The density and mean nearest-neighbour distance given here for 14 crystals that contain selenium come from PET-MAD-S 1.6 calculations in UPET. Mean atomic masses follow from the formulas, not from the calculations.

```
crystal	density (g/cm³)	mean atomic mass (u)	mean nearest-neighbour distance (Å)
TiPbSeO2 (P4/mmm)	7.4	73.2	2.27
InTlSe2 (R3m)	7.3	119.3	2.90
Hg4PbTe4Se (R3m)	7.3	159.9	2.83
CuSe (rock salt)	7.1	71.3	2.55
ZnCdHg3Te4Se (Cm)	7.0	136.9	2.70
GaSe (rock salt)	6.1	74.3	2.73
PbSe (zinc blende)	6.0	143.1	2.96
Ge8Sn4Te8Se3S (P3m1)	5.8	97.7	2.80
Ti5Se4 (I4/m)	5.6	61.7	2.60
ZnCd2Se3 (P3m1)	5.5	87.9	2.55
BaSrSn2Se6 (Imm2)	5.4	93.6	2.79
ZnSe (P6_3/mmc)	5.3	72.2	2.42
NaLiNb2Se6 (R32)	4.9	69.0	2.58
MgCdSeS (P3m1)	4.0	61.9	2.51
```

Of these crystals, PbSe has the largest mean nearest-neighbour distance, at 2.96 Å, and TiPbSeO2 the smallest mean nearest-neighbour distance, at 2.27 Å. A higher mean atomic mass tends to go with a larger mean nearest-neighbour distance. The tendency fails for TiPbSeO2 compared with Ti5Se4: mean atomic mass 73.2 u against 61.7 u, yet mean nearest-neighbour distance 2.27 Å against 2.60 Å, so its mean nearest-neighbour distance is smaller despite its higher mean atomic mass. Similar mean atomic mass does not imply similar mean nearest-neighbour distance: TiPbSeO2 and GaSe have 73.2 u and 74.3 u but 2.27 Å and 2.73 Å.